For 11 crystals of space group Pnma, the minimum direct gap, effective electron mass, volume per atom and density were calculated with PBEsol, using VASP 6.6.1, and the results are collected in the table.

```
crystal,minimum direct gap (eV),electron mass (mₑ),volume per atom (Å³),density (g/cm³)
MnO2,0.61,1.59,9.84,4.890
LiTaO3,2.57,1.00,10.16,7.711
Al2SiO5,5.16,0.42,10.46,3.214
CdCO3,2.10,0.57,10.80,5.300
ScBiO3,2.81,0.56,12.94,7.749
SrMgO2,3.02,0.36,13.13,4.552
Ta2PbO6,2.55,1.08,13.32,9.211
CuBiO2,0.55,0.83,14.31,8.835
SrCaO2,3.09,0.40,15.56,4.260
BiBrO,2.84,0.58,21.40,7.884
RbCaI3,3.36,0.73,40.41,4.161
```

As a rule, where the density is higher, the minimum direct gap is smaller. BiBrO and MnO2 go against this tendency: BiBrO has the higher density (7.884 g/cm³ against 4.890 g/cm³), yet its minimum direct gap is larger, 2.84 eV against 0.61 eV. Of all crystals in the table, Al2SiO5 has the largest minimum direct gap, at 5.16 eV, and CuBiO2 the smallest, at 0.55 eV.